### Films with (100) faces: maximum atomic spin moment, mean nearest-neighbour distance and surface energy

Below are 17 films with (100) faces. For each, maximum atomic spin moment, mean nearest-neighbour distance and surface energy were computed with PBEsol in VASP.

| crystal | crystal structure | film | max. spin moment of an atom (μB) | mean nearest-neighbour distance (Å) | surface energy (J/m²) |
|---|---|---|---|---|---|
| NbFeO4(100) | Cmmm | 9.8 Å | 3.58 | 1.915 | 1.1 |
| CoSb2O6(100) | P4_2/mnm | 7.0 Å | 2.61 | 1.963 | 1.3 |
| MgFeF4(100) | Cmmm | 10.0 Å | 3.72 | 1.979 | 0.6 |
| FeCo(100) | Cmmm | 5.6 Å | 2.91 | 2.335 | 2.9 |
| Mn2Fe3(100) | C2/m | 5.7 Å | 2.40 | 2.345 | 3.4 |
| Fe2As(100) | P4/nmm | 3.6 Å | 2.29 | 2.358 | 1.5 |
| Fe3Ni2(100) | C2/m | 11.3 Å | 2.60 | 2.359 | 2.5 |
| FeNi3(100) | I4/mmm | 3.5 Å | 2.97 | 2.372 | 2.7 |
| FeNi(100) | Pmmn | 6.3 Å | 2.93 | 2.381 | 2.7 |
| Fe2TeSe(100) | Pmmn | 7.8 Å | 1.27 | 2.382 | 0.6 |
| FeCo4(100) | C2/m | 7.1 Å | 2.58 | 2.384 | 2.9 |
| CoCu(100) | P4/nmm | 5.4 Å | 1.77 | 2.389 | 2.3 |
| Ni4Pd(100) | C2/m | 7.2 Å | 0.77 | 2.398 | 2.3 |
| AlCo2Pt(100) | I4/mmm | 3.6 Å | 1.52 | 2.409 | 2.3 |
| CoIr2(100) | Immm | 5.3 Å | 1.69 | 2.489 | 3.2 |
| FeBiI(100) | Pmn2_1 | 5.6 Å | 2.18 | 2.516 | 0.5 |
| VRh2Sn(100) | I4/mmm | 6.0 Å | 1.97 | 2.638 | 2.1 |

MgFeF4(100) has the largest maximum atomic spin moment in the table, 3.72 μB. Ni4Pd(100) has the smallest maximum atomic spin moment, 0.77 μB. Where the mean nearest-neighbour distance is larger, the maximum atomic spin moment is mostly smaller.

Compare FeBiI(100) with Fe2TeSe(100). The mean nearest-neighbour distance is 2.516 Å for FeBiI(100) and 2.382 Å for Fe2TeSe(100). The maximum atomic spin moment is 2.18 μB and 1.27 μB. So FeBiI(100) has the larger mean nearest-neighbour distance and yet the larger maximum atomic spin moment. The 11 crystals that contain iron have a mean maximum atomic spin moment of 2.68 μB. The others average 1.72 μB. FeNi(100) and Fe2TeSe(100) have nearly the same mean nearest-neighbour distance, 2.381 Å and 2.382 Å. Their maximum atomic spin moment differs clearly, 2.93 μB against 1.27 μB.